We calculated the densities of states near the Fermi level of 7 crystals that contain tantalum with TPSS in VASP 6.6.1, and the results are listed below. The crystal structures had been relaxed beforehand with PBE. Unlike the other columns, the mean atomic mass needs no calculation: it comes straight from the formula.

```
crystal    structure  DOS within 0.2 eV of the Fermi level (states/eV per atom)  mean atomic mass (u)
TaNbC2         P-6m2                                                        0.9                 74.47
TaV3C4          Cmmm                                                        0.5                 47.73
TaVC2           R-3m                                                        0.4                 63.98
HfTa2NbN4       Cmmm                                                        0.4                 86.17
TiTaC2           R3m                                                        0.3                 63.21
Ba2TiTaO6      Fm-3m                                                        0.2                 59.95
TaNbP2         P-6m2                                                        0.2                 83.95
```

Sorting by density of states near the Fermi level leaves the mean atomic mass scattered without a clear pattern. Taking the 4 crystals that contain carbon on their own, their density of states near the Fermi level averages 0.5 states/eV per atom. For the remaining crystals the mean is 0.3 states/eV per atom.